### Table of Poisson's ratio and bulk modulus: crystals that contain gallium

For each of 11 crystals that contain gallium, the table lists the Poisson's ratio and bulk modulus. These are computed values, obtained with PBE as implemented in the unnamed plane-wave code.

| crystal | structure | Poisson's ratio | bulk modulus (GPa) |
|---|---|---|---|
| Ga4BiSb3 | I4mm | 0.3449 | 26.6 |
| ScZnGaO4 | Imma | 0.3016 | 154.2 |
| GaIn3As2P2 | R3m | 0.2689 | 56.1 |
| Al3GaIn2N6 | P1 | 0.2651 | 164.7 |
| Ga2InSbAs2 | P3m1 | 0.2629 | 49.7 |
| GaHO2 | Pnma | 0.2553 | 123.3 |
| Ga3InSb4 | Amm2 | 0.2541 | 42.0 |
| GaAlN2 | Pmn2_1 | 0.2465 | 183.3 |
| GaAlP2 | P-4m2 | 0.2456 | 79.8 |
| AlGa2AsP2 | P3m1 | 0.2390 | 73.2 |
| Ga2SbP | Pmc2_1 | 0.2344 | 56.8 |

The Poisson's ratio does not follow the bulk modulus in any clear way here. Averaged over the 4 crystals that contain antimony, the bulk modulus is 43.8 GPa. The remaining crystals give a mean of 119.2 GPa. Of the crystals in the table, GaAlN2 has the highest bulk modulus (183.3 GPa) and Ga4BiSb3 the lowest (26.6 GPa).